The following table gives minimum direct gap and density for 10 crystals that contain hydrogen. The values were obtained with rVV10, as implemented in the unnamed plane-wave code. The mean atomic mass is derived from the composition and does not depend on the calculations.

| crystal | mean atomic mass (u) | minimum direct gap (eV) | density (g/cm³) |
|---|---|---|---|
| H21C20 (P-1) | 6 | 1.631 | 1.198 |
| H9C11O (P-1) | 7 | 1.984 | 1.381 |
| H3C5 (P2_1/c) | 8 | 2.367 | 1.433 |
| H3CCl (P2_1/c) | 10 | 5.097 | 1.385 |
| SnH9C3Cl (P2_1/m) | 14 | 4.327 | 2.069 |
| TeH6C8 (P2_1) | 15 | 1.892 | 2.184 |
| H3CBr (P2_1/c) | 19 | 4.122 | 2.367 |
| TeH4CN2 (P2_1/c) | 21 | 2.879 | 2.457 |
| ZnH10C10I4N2 (P2_1/c) | 27 | 1.095 | 2.845 |
| H3CI (P2_1/c) | 28 | 3.161 | 3.001 |

In this table, the mean atomic mass and the minimum direct gap show no clear relation. Along H3CCl 5.097 eV, H3CBr 4.122 eV, H3CI 3.161 eV, where a single element moves down its group, the minimum direct gap drops at each step.